## Crystals that contain platinum, volume per atom and density

Computed with PBE (unnamed code): volume per atom and density for 8 crystals that contain platinum. The mean atomic mass is not a computed result, it follows from the formula.

| crystal | structure | mean atomic mass (u) | volume per atom (Å³) | density (g/cm³) |
|---|---|---|---|---|
| CsYPt2Se4 | P4/mmm | 116 | 28.036 | 6.87 |
| Au2PtSe4 | P-6m2 | 129 | 26.004 | 8.26 |
| NaPtI3 | P4/mbm | 120 | 33.218 | 5.99 |
| Pt2Se | P4/nmm | 156 | 17.595 | 14.76 |
| PtMo3Ge | R-3c | 111 | 16.252 | 11.35 |
| PtF2 | P4/mmm | 78 | 15.519 | 8.31 |
| PdPtSe2 | P4/mmm | 115 | 19.155 | 9.96 |
| CuPt2 | P6/mmm | 151 | 15.242 | 16.48 |

The volume per atom ranges from 15.242 Å³ for CuPt2 to 33.218 Å³ for NaPtI3. A larger volume per atom usually goes with a lower density. Compare Pt2Se and PtF2: the volume per atom of Pt2Se is larger (17.595 Å³ against 15.519 Å³), while its density is higher (14.76 g/cm³ against 8.31 g/cm³). Although Pt2Se has the larger volume per atom, its atoms average 156 u while those of PtF2 average 78 u. Density is mean atomic mass divided by volume per atom, so Pt2Se ends up the denser of the two. With almost equal volume per atom (15.519 Å³ and 15.242 Å³), PtF2 and CuPt2 still differ clearly in density (8.31 g/cm³ and 16.48 g/cm³).